Densities computed for crystals that contain tellurium

The table listed the densities of 9 crystals that contain tellurium, calculated with PBE in VASP. Unlike the other columns, the mean atomic mass was derived from the formula rather than calculated.

| crystal | structure | mean atomic mass (u) | density (g/cm³) |
|---|---|---|---|
| CdPb3Te2 | P-6m2 | 164.87 | 7.16 |
| Bi2Te3 | Pm-3m | 160.15 | 6.61 |
| WTe4 | R-3m | 138.85 | 6.48 |
| BeTe6 | P-4m2 | 110.66 | 5.86 |
| Sn3Te2O | P4/nmm | 104.55 | 5.54 |
| ScSbTe3 | P4/mmm | 109.90 | 5.45 |
| Zn3BeTe4 | Pmn2_1 | 89.44 | 5.38 |
| Na2V2Te3 | P4/mmm | 75.81 | 4.41 |
| Be3TeSe2 | P4mm | 52.10 | 3.55 |

Crystals with a higher mean atomic mass tended to have a higher density as well. An exception was ScSbTe3: its mean atomic mass of 109.90 u was higher than the 104.55 u of Sn3Te2O, yet its density, 5.45 g/cm³, was lower than that of Sn3Te2O, 5.54 g/cm³. Density was taken as the mean atomic mass divided by the volume per atom. With the mass in u and the volume in Å³, the quotient was multiplied by 1.6605 to give g/cm³. Taken separately, the 3 crystals that contain beryllium averaged 4.93 g/cm³ in density, while the others averaged 5.94 g/cm³. No crystal in the table exceeded CdPb3Te2 in density, which came to 7.16 g/cm³, and none fell below Be3TeSe2, at 3.55 g/cm³.